Calculated values only: densities of states near the Fermi level of 7 crystals of space group Pmn2_1, obtained with FLEUR at the PBEsol level. Before these calculations, all structures had been relaxed using PBE. Mean atomic mass follows from the chemical formula alone and is given for comparison.

| crystal | DOS within 0.2 eV of the Fermi level (states/eV per atom) | mean atomic mass (u) |
|---|---|---|
| PtIrSi2 | 0.135 | 110.9 |
| TaIrSi2 | 0.403 | 107.3 |
| ZnAuGe2 | 0.406 | 101.9 |
| TiPtSi2 | 0.433 | 74.8 |
| CoAgSi2 | 0.440 | 55.7 |
| TiPdSi2 | 0.430 | 52.6 |
| FeCoB2 | 0.612 | 34.1 |

Crystals with a higher density of states near the Fermi level mostly have a lower mean atomic mass, though not in every case. TiPtSi2 and TiPdSi2 go against this: TiPtSi2 has the higher density of states near the Fermi level (0.433 states/eV per atom against 0.430 states/eV per atom), yet its mean atomic mass is higher, 74.8 u against 52.6 u. The density of states near the Fermi level ranges from 0.135 states/eV per atom for PtIrSi2 to 0.612 states/eV per atom for FeCoB2.